### Calculated band gaps for crystals of three elements

This table holds band gaps for 9 crystals of three elements. The values come from r2SCAN+rVV10 calculations run in the unnamed code. The column for mean atomic mass is taken from the formula, not from the calculations.

| crystal | structure | mean atomic mass (u) | band gap (eV) |
|---|---|---|---|
| LaAlO3 | R-3c | 42.78 | 4.3 |
| SrZrO3 | cubic perovskite | 45.37 | 3.9 |
| LaGaO3 | Imma | 51.33 | 4.2 |
| CdIn2O4 | Fd-3m | 58.01 | 1.6 |
| ZrSeS | P3m1 | 67.42 | 0.9 |
| PbZrO3 | Amm2 | 69.28 | 3.1 |
| Hf2N2O | Cc | 80.20 | 2.8 |
| CsPbBr3 | Pnma | 115.96 | 3.2 |
| AgSbTe2 | R-3m | 121.21 | 0.0 |

LaAlO3 tops the table in band gap with 4.3 eV, while AgSbTe2 comes last with 0.0 eV. The band gap and the mean atomic mass tend to move in opposite directions: a larger band gap usually comes with a lower mean atomic mass. An exception appears with CsPbBr3 (band gap 3.2 eV, mean atomic mass 115.96 u) and CdIn2O4 (band gap 1.6 eV, mean atomic mass 58.01 u): the crystal with the larger band gap, CsPbBr3, has the higher mean atomic mass. Of the crystals in the table, 6 contain oxygen. Their mean band gap is 3.3 eV, and that of the others is 1.4 eV.